### Calculated formation energy, density and mean nearest-neighbour distance for crystals that contain niobium

Here you will find calculated values of the formation energy, density and mean nearest-neighbour distance for 13 crystals that contain niobium. The calculations were done with r2SCAN+SOC in the unnamed plane-wave code.

```
crystal    structure  formation energy (eV/atom)  density (g/cm³)  mean nearest-neighbour distance (Å)
Nb2W2CN3        P3m1                      -0.695           11.954                                 2.17
Ta3NbSi2        Fmm2                      -0.627           11.915                                 2.60
HfNbN2          Pmm2                      -1.386           10.952                                 2.25
TaNb3C4        Pm-3m                      -0.697            9.397                                 2.24
Nb5Mo3        P4/mmm                      -0.115            9.181                                 2.77
Nb4CN3          Fmm2                      -1.092            8.032                                 2.23
ZrNb3N4       I4/mmm                      -1.312            8.005                                 2.22
TiNbN2          Pmm2                      -1.429            6.807                                 2.18
Nb4Al3        P6/mmm                      -0.340            6.404                                 2.63
Ti3NbN4         Pmmm                      -1.744            6.186                                 2.12
TiTaNbAl5     P4/mmm                      -0.386            5.882                                 2.79
Ti3NbC4        P-43m                      -0.342            4.421                                 2.05
NbSi5C6         P3m1                      -0.201            3.848                                 1.91
```

- Of all crystals in the table, Nb5Mo3 has the highest formation energy (-0.115 eV/atom) and Ti3NbN4 the lowest (-1.744 eV/atom).
- In this table, the formation energy and the mean nearest-neighbour distance show no clear relation to each other.
- If the table is split into the 6 crystals that contain nitrogen and the rest, the mean formation energy is -1.276 eV/atom for the first group and -0.387 eV/atom for the second.
- Nb4Al3 and Ti3NbC4 have nearly the same formation energy (-0.340 eV/atom and -0.342 eV/atom), but clearly different values of the mean nearest-neighbour distance: 2.63 Å and 2.05 Å.